### Crystals of space group P2_1/c: computed band gaps

The table lists band gaps for 8 crystals of space group P2_1/c, calculated at the SCAN level with VASP 6.6.1. Structures used here come from an earlier relaxation with PBE. The mean atomic mass is not a calculated result but follows from the formula.

<table>
<tr><th>crystal</th><th>band gap (eV)</th><th>mean atomic mass (u)</th></tr>
<tr><td>CoAgBi4</td><td>0.00</td><td>167</td></tr>
<tr><td>ZnSb4</td><td>0.00</td><td>110</td></tr>
<tr><td>CoAgSb4</td><td>0.00</td><td>109</td></tr>
<tr><td>CoAgAs4</td><td>0.00</td><td>78</td></tr>
<tr><td>HfO2</td><td>4.42</td><td>70</td></tr>
<tr><td>ZrHfO4</td><td>4.13</td><td>56</td></tr>
<tr><td>SiGeO4</td><td>3.27</td><td>27</td></tr>
<tr><td>Na2CuF4</td><td>2.11</td><td>27</td></tr>
</table>

In general, the band gap is smaller where the mean atomic mass is higher. The tendency does not hold for HfO2 and Na2CuF4. With a higher mean atomic mass (70 u against 27 u), HfO2 still has a larger band gap (4.42 eV against 2.11 eV). The mean band gap is 3.94 eV for the 3 crystals that contain oxygen and 0.42 eV for all others.